Here we give calculated density of states near the Fermi level and defect formation energy for 11 point defects in crystals that contain aluminium. All values come from PBEsol runs in GPAW.

| crystal | crystal structure | defect | DOS within 0.4 eV of the Fermi level (states/eV per atom) | defect formation energy (eV) |
|---|---|---|---|---|
| Ti2AlN | P6_3/mmc | N vacancy, cell of 31 atoms | 0.55 | 4.96 |
| AlWMo2 | Heusler | Al vacancy, cell of 31 atoms | 0.87 | 3.25 |
| Al4CuRu | P4/mmm | Ru vacancy, cell of 23 atoms | 0.41 | 2.41 |
| Ti2NbAl12Mo | Pmmm | Mo-on-Al antisite (site 6 of 6), cell of 32 atoms | 0.38 | 1.57 |
| Al7GaAs8 | C2/m | Al interstitial, cell of 33 atoms | 0.21 | 1.03 |
| Al5Co | P2/m | Al vacancy (next to 8 Al and 4 Co), cell of 35 atoms | 0.44 | 0.73 |
| Al5Co2 | P6_3/mmc | Co vacancy (12-fold site), cell of 27 atoms | 0.31 | 0.73 |
| Al4CuAu | I422 | Al-on-Cu antisite, cell of 24 atoms | 0.30 | 0.50 |
| NbAl10Mo | R-3 | Mo-on-Nb antisite, cell of 48 atoms | 0.22 | 0.07 |
| Al2CoRu | P4/mmm | Ru-on-Co antisite, cell of 32 atoms | 0.57 | -0.01 |
| LuAlNiRe | F-43m | Ni-on-Lu antisite, cell of 32 atoms | 0.82 | -0.42 |

In this table, defect formation energy and density of states near the Fermi level show no clear relation. Each defect is neutral, with its energy given for atoms exchanged with the pure elements.